This entry records the formation energy, volume per atom and maximum zone-centre phonon frequency without LO shift of 8 crystals that contain lithium. The values came from MACE-MPA-0 calculations run in MACE 0.3.16. Mean atomic mass was not a result of the runs. It was worked out from each formula.

| crystal | structure | formation energy (eV/atom) | mean atomic mass (u) | volume per atom (Å³) | max. phonon at Γ, no LO shift (cm⁻¹) |
|---|---|---|---|---|---|
| LiAl7 | P-6m2 | −0.006 | 24.5 | 16.4 | 337.06 |
| Li4InAg2Bi | R3m | −0.333 | 70.9 | 19.1 | 296.66 |
| Na3Li2Ag3Se4 | Cm | −0.689 | 60.2 | 24.2 | 249.17 |
| Li5PO | F-43m | −0.720 | 11.7 | 15.2 | 845.86 |
| SrLiO2 | P4/mmm | −2.039 | 31.6 | 13.8 | 474.00 |
| Li2Nb2CdO7 | I4/mmm | −2.300 | 35.3 | 12.3 | 745.93 |
| KLiTa2O6 | Pmm2 | −2.814 | 50.4 | 13.0 | 836.51 |
| LiScHf2O6 | Pmm2 | −3.268 | 50.5 | 14.2 | 773.35 |

In most cases, a crystal with a higher formation energy also showed a larger volume per atom. One case ran the other way: LiAl7, with the higher formation energy (−0.006 eV/atom against −0.689 eV/atom for Na3Li2Ag3Se4), had a volume per atom of 16.4 Å³, smaller than the 24.2 Å³ of Na3Li2Ag3Se4.